The table lists 11 crystals of space group R-3m that contain silver together with their elastic constant C13 and longitudinal speed of sound, calculated with MACE-MPA-0 in MACE.

```
crystal    C13 (GPa)  longitudinal speed of sound (km/s)
AgW3             182                                 4.5
NiAgPt2          120                                 4.2
Co4AgPd3          90                                 5.1
Ni3Ag2            81                                 4.6
CuAg              68                                 4.0
Co2Ag3            62                                 4.2
AgBiO2            60                                 3.6
Y4GaAgHg2         40                                 3.5
SrAg4P2           37                                 3.7
Ag2ICl            29                                 2.6
AgSnBi            23                                 2.2
```

The elastic constant C13 and the longitudinal speed of sound tend to rise together across the table. A counterexample is provided by AgW3 and Co4AgPd3. The elastic constant C13 is 182 GPa for AgW3 and 90 GPa for Co4AgPd3, so that of AgW3 is higher. The longitudinal speed of sound is 4.5 km/s for AgW3 and 5.1 km/s for Co4AgPd3, so that of AgW3 is lower. Another case of this kind concerns NiAgPt2 and Ni3Ag2. Although the elastic constant C13 of NiAgPt2 (120 GPa) is higher than that of Ni3Ag2 (81 GPa), the longitudinal speed of sound of NiAgPt2, 4.2 km/s, is lower than the 4.6 km/s found for Ni3Ag2. With respect to the elastic constant C13, the extremes are AgW3 at 182 GPa and AgSnBi at 23 GPa.